**Basal-plane Drude plasma energy and c-axis product of resistivity and mean free path across a set of crystals of space group P4/mmm**

For 17 crystals of space group P4/mmm, the table gives the basal-plane Drude plasma energy and c-axis product of resistivity and mean free path obtained from PBEsol calculations in VASP.

\begin{tabular}{lrr}
\hline
crystal & basal-plane Drude plasma energy (eV) & c-axis product of resistivity and mean free path (×10⁻¹⁶ Ω m²) \\
\hline
Y3Zn2Au & 3.7 & 19.06 \\
Nb2CN & 8.5 & 5.61 \\
Ti3AlRu2 & 2.8 & 18.80 \\
Y3Zn2Pd & 4.0 & 26.63 \\
TiAgPt2 & 3.2 & 7.73 \\
AlPb & 10.6 & 6.76 \\
Al2Ir & 7.2 & 15.93 \\
HfTaMo2 & 7.8 & 5.37 \\
Al2CoIr & 4.0 & 26.77 \\
Al2NiPt & 7.1 & 8.57 \\
TiTaMo2 & 7.8 & 4.97 \\
Al2CoAg & 5.7 & 11.51 \\
ZrTiC2 & 3.3 & 24.68 \\
TaMo2 & 7.5 & 7.93 \\
Ta2NbRu3 & 4.9 & 11.26 \\
AlRh2W & 5.3 & 14.68 \\
Ir2SiGe & 6.0 & 7.00 \\
\hline
\end{tabular}

Of all entries, AlPb shows the highest basal-plane Drude plasma energy and Ti3AlRu2 the lowest, with 10.6 eV and 2.8 eV respectively. Crystals with a larger c-axis product of resistivity and mean free path mostly have a lower basal-plane Drude plasma energy. With a c-axis product of resistivity and mean free path of 15.93 ×10⁻¹⁶ Ω m², Al2Ir exceeds TiAgPt2 (7.73 ×10⁻¹⁶ Ω m²) in this respect, yet the basal-plane Drude plasma energy of Al2Ir, 7.2 eV, is higher than that of TiAgPt2, 3.2 eV. Likewise, Al2CoIr has a larger c-axis product of resistivity and mean free path than Ti3AlRu2 (26.77 ×10⁻¹⁶ Ω m² and 18.80 ×10⁻¹⁶ Ω m², respectively), but the basal-plane Drude plasma energy of Al2CoIr is higher, at 4.0 eV against 2.8 eV. On average, the basal-plane Drude plasma energy is 7.7 eV for the 3 crystals that contain molybdenum and 5.5 eV for the rest.